We calculate the band gap and formation energy of 13 crystals of space group Cmc2_1 with PBEsol, using VASP 6.6.1, and collect the results in the table below. Unlike the other columns, the mean atomic mass results from the formula alone.

```
crystal,mean atomic mass (u),band gap (eV),formation energy (eV/atom)
Ba2PbP2,108.76,0.2,-0.77
In3SbAs2,102.68,0.0,-0.14
Ga3Sb2As,87.94,0.0,-0.16
Zr2TaCo2Si3,70.69,0.0,-0.87
La2SeSO2,70.14,0.9,-2.69
CsRbS3,62.91,1.4,-0.86
Ag2GeO3,56.06,0.0,-0.86
La2Zr2O7,52.02,3.7,-3.55
Sc2NbO5,32.85,0.0,-3.22
Ti2N2O,27.95,2.1,-1.90
Sc2SiO5,24.75,3.9,-3.24
Al4CO4,20.44,3.8,-2.33
LiSi2N3,17.52,5.0,-1.29
```

Sorting by mean atomic mass, we find that the band gap mostly falls as the mean atomic mass rises. A case that does not fit is the comparison of La2SeSO2 (mean atomic mass 70.14 u, band gap 0.9 eV) with Sc2NbO5 (mean atomic mass 32.85 u, band gap 0.0 eV), where the higher mean atomic mass is accompanied by a larger band gap. Averaging over the 3 crystals that contain silicon, we obtain a band gap of 3.0 eV. The remaining crystals average 1.2 eV.